**Crystals of space group R-3m that contain fluorine: calculated density, minimum direct gap and volume per atom**

For 10 crystals of space group R-3m that contain fluorine, the density, minimum direct gap and volume per atom listed here were calculated with r2SCAN, using VASP 6.6.1. Mean atomic masses are taken from the formula rather than from the calculations.

| crystal | density (g/cm³) | minimum direct gap (eV) | volume per atom (Å³) | mean atomic mass (u) |
|---|---|---|---|---|
| Li5Cl2F3 | 2.40 | 5.579 | 11.248 | 16.26 |
| KNaF2 | 2.74 | 7.004 | 15.172 | 25.02 |
| NaAsF4 | 3.87 | 4.290 | 12.437 | 28.98 |
| CuPF4 | 3.93 | 0.743 | 12.010 | 28.42 |
| BaGeF6 | 4.88 | 6.905 | 13.771 | 40.49 |
| KBiF4 | 5.26 | 5.234 | 17.057 | 54.01 |
| CuSbF4 | 5.40 | 1.283 | 13.383 | 43.55 |
| CaPbF4 | 5.91 | 5.408 | 15.140 | 53.88 |
| LaOF | 6.06 | 4.689 | 15.882 | 57.97 |
| LuOF | 9.32 | 5.689 | 12.476 | 69.99 |

Of the crystals listed, KNaF2 has the largest minimum direct gap, 7.004 eV, and CuPF4 the smallest, 0.743 eV. Judging from this table, the volume per atom says little about the minimum direct gap.